Here are effective hole mass, minimum direct gap and elastic constant C11 of 10 crystals that contain silicon. Every number comes from a PBE calculation in CP2K.

| crystal | hole mass (mₑ) | minimum direct gap (eV) | C11 (GPa) |
|---|---|---|---|
| TiSi2C3 (I-4m2) | 0.7 | 0.94 | 398.0 |
| HfNiSi (half-Heusler) | 0.7 | 1.21 | 281.2 |
| ZnHgSiSe4 (I-4) | 0.8 | 1.37 | 50.3 |
| ZnHgSiS4 (I-4) | 0.8 | 2.03 | 56.6 |
| SnSiO4 (I-4m2) | 2.8 | 2.22 | 242.6 |
| HfPtSi (half-Heusler) | 0.4 | 2.24 | 236.9 |
| SiGeS4 (I-4) | 1.2 | 2.37 | 44.2 |
| Hf2SiSnO8 (I-4m2) | 3.1 | 3.40 | 30.8 |
| YTaSi2O8 (I-4m2) | 2.4 | 3.49 | 374.8 |
| ZrHfTiSiO8 (I-4m2) | 3.9 | 3.61 | 341.1 |

The highest elastic constant C11 in the table belongs to TiSi2C3 (398.0 GPa), the lowest to Hf2SiSnO8 (30.8 GPa). Sorted by effective hole mass, the elastic constant C11 values are scattered without a clear pattern.